The table lists 13 crystals that contain nickel with their minimum optical phonon frequency, mean nearest-neighbour distance and maximum zone-centre phonon frequency without LO shift. All values were calculated with PBEsol in VASP 6.6.1.

```
crystal	min. optical phonon at Γ (cm⁻¹)	mean nearest-neighbour distance (Å)	max. phonon at Γ, no LO shift (cm⁻¹)
TiNiSi (half-Heusler)	305.15	2.3881	343.8
NiIrSi (half-Heusler)	196.77	2.3772	270.0
Al3NiCu (P3m1)	165.79	2.4253	385.8
NiRu2 (fluorite)	160.72	2.3939	283.9
Al2GaNi2 (P3m1)	158.92	2.4127	369.4
Co2NiPt (P4/mmm)	139.53	2.5311	249.3
YNi2B2C (I4/mmm)	137.91	1.8465	1288.4
CoNiSi2 (P4/mmm)	119.85	2.3931	393.7
HfVNi2 (P4/mmm)	97.08	2.5314	234.7
Al3NiN (Pm-3m)	78.44	2.1027	648.8
InNi2Sb (Heusler)	74.81	2.7291	153.1
NiSe (wurtzite)	59.81	2.2744	286.3
NiC6 (P6/mmm)	-138.94	1.5491	1488.5
```

As a tendency, the maximum zone-centre phonon frequency without LO shift is lower in crystals whose mean nearest-neighbour distance is larger. Al3NiCu and NiIrSi break the tendency. With 2.4253 Å, Al3NiCu has a larger mean nearest-neighbour distance than NiIrSi, which has 2.3772 Å. Yet the maximum zone-centre phonon frequency without LO shift of Al3NiCu, 385.8 cm⁻¹, is higher than that of NiIrSi, 270.0 cm⁻¹.

CoNiSi2 and NiSe form one more exception. The mean nearest-neighbour distance is larger for CoNiSi2 (2.3931 Å) than for NiSe (2.2744 Å). The maximum zone-centre phonon frequency without LO shift, however, is higher for CoNiSi2. It is 393.7 cm⁻¹, compared with 286.3 cm⁻¹ for NiSe. The mean nearest-neighbour distance ranges from 1.5491 Å for NiC6 to 2.7291 Å for InNi2Sb.

Imaginary phonon frequencies are shown in the table with a negative sign. Any such value means that this form of the structure is not stable.